Point defects in crystals that contain tellurium compared by gap between filled and empty levels and defect formation energy

What follows is a table of 8 point defects in crystals that contain tellurium, each given with its gap between filled and empty levels and defect formation energy. None of these figures was measured: they come from calculations with PBE, carried out in CP2K 2026.2.

\begin{tabular}{lrrrr}
\hline
crystal & crystal structure & defect & gap between filled and empty levels (eV) & defect formation energy (eV) \\
\hline
ZnTe & I-4m2 & Te vacancy, −1.2\% biaxial strain in the (001) plane, cell of 31 atoms & 1.45 & 2.0 \\
Zn4TeSe3 & P-43m & Zn-on-Se antisite, cell of 32 atoms & 0.96 & 3.1 \\
MgCd3HgTe5 & Imm2 & Te vacancy (site 3 of 5), cell of 29 atoms & 0.87 & 3.0 \\
BiSbTe2Se & – & Bi-on-Sb antisite, sheet, cell of 20 atoms & 0.78 & -0.3 \\
GeBi2Te4 & – & Te vacancy (next to 3 Bi and 3 Ge), sheet, cell of 27 atoms & 0.13 & 1.6 \\
CdHgTeSe & R3m & Se-on-Te antisite, cell of 28 atoms & 0.00 & -0.2 \\
Ge4Te3S & Pm & Ge vacancy (site 3 of 4), cell of 31 atoms & 0.00 & 0.8 \\
Ge2Sn4Te5Se & P3m1 & Sn vacancy (site 4 of 4), cell of 35 atoms & 0.00 & 0.8 \\
\hline
\end{tabular}

Read row by row, the table suggests that the defect formation energy mostly follows the gap between filled and empty levels upward. One departure from the rule concerns the Bi-on-Sb antisite in BiSbTe2Se and the Ge vacancy in Ge4Te3S. Although the Bi-on-Sb antisite in BiSbTe2Se has the larger gap between filled and empty levels (0.78 eV, compared with 0.00 eV), its defect formation energy of -0.3 eV is lower than the 0.8 eV of the Ge vacancy in Ge4Te3S. A mean gap between filled and empty levels of 0.04 eV is found for the 3 entries that contain germanium, compared with 0.81 eV for the rest. All defects are taken to be neutral. Their energies are given for atoms exchanged with the pure elements.